Computed volume per atom, density and minimum direct gap for a set of crystals with the rock-salt structure

Listed below are the volume per atom, density and minimum direct gap of 7 crystals with the rock-salt structure, as calculated using LDA+SOC and the VASP 6.6.1 code.

| crystal | volume per atom (Å³) | density (g/cm³) | minimum direct gap (eV) |
|---|---|---|---|
| SnSe | 25.665 | 6.40 | 0.2 |
| SnS | 23.097 | 5.42 | 0.2 |
| PbSe | 27.529 | 8.63 | 0.3 |
| BaSe | 34.131 | 5.26 | 1.7 |
| SrSe | 28.861 | 4.79 | 2.3 |
| MgSe | 19.662 | 4.36 | 2.5 |
| CaSe | 24.428 | 4.05 | 2.6 |

Replacing one element by the next member of its group does not shift the minimum direct gap in a single direction: MgSe 2.5 eV, CaSe 2.6 eV, SrSe 2.3 eV, BaSe 1.7 eV. In general, a larger minimum direct gap is accompanied by a lower density. An exception is PbSe: its minimum direct gap (0.3 eV) is larger than that of SnS (0.2 eV), yet its density (8.63 g/cm³) is higher than that of SnS (5.42 g/cm³).